The minimum direct gaps of 16 crystals that contain oxygen are tabulated below. I obtained them from calculations with r2SCAN, carried out in VASP 6.6.1. All structures used here had already been relaxed with PBE. Unlike the calculated columns, the mean atomic mass needs nothing beyond the formula.

| crystal | structure | minimum direct gap (eV) | mean atomic mass (u) |
|---|---|---|---|
| TiO2 | Pbca | 2.7 | 26.6 |
| TiO2 | P4_2/mnm | 2.2 | 26.6 |
| YAlO3 | I4/mcm | 4.2 | 32.8 |
| KScZr2O6 | P4/mmm | 2.3 | 36.2 |
| YAsO4 | I4_1/amd | 4.3 | 38.0 |
| LuYAl2O6 | I-42m | 4.4 | 41.4 |
| K2TaNbO6 | Pmm2 | 2.5 | 44.8 |
| SrZrO3 | Imma | 4.2 | 45.4 |
| WMoO6 | Cmm2 | 1.4 | 47.0 |
| LiBiO3 | R-3c | 0.9 | 52.8 |
| Sr2ZrHfO6 | P4/mbm | 4.4 | 54.1 |
| Ba2LaNbO6 | Fm-3m | 3.5 | 60.2 |
| LuYO3 | P6_3/mmc | 3.9 | 62.4 |
| SrHfO3 | I4/mcm | 4.7 | 62.8 |
| Ta2O5 | Cmmm | 3.2 | 63.1 |
| NaBiO2 | P6_3/mmc | 2.0 | 66.0 |

No crystal in the table exceeds SrHfO3 in minimum direct gap (4.7 eV), and none falls below LiBiO3 (0.9 eV). There is no consistent pattern linking mean atomic mass to minimum direct gap among these entries.

Whether all of these crystals can actually be made is not something these calculations show. Some of them exist only on paper.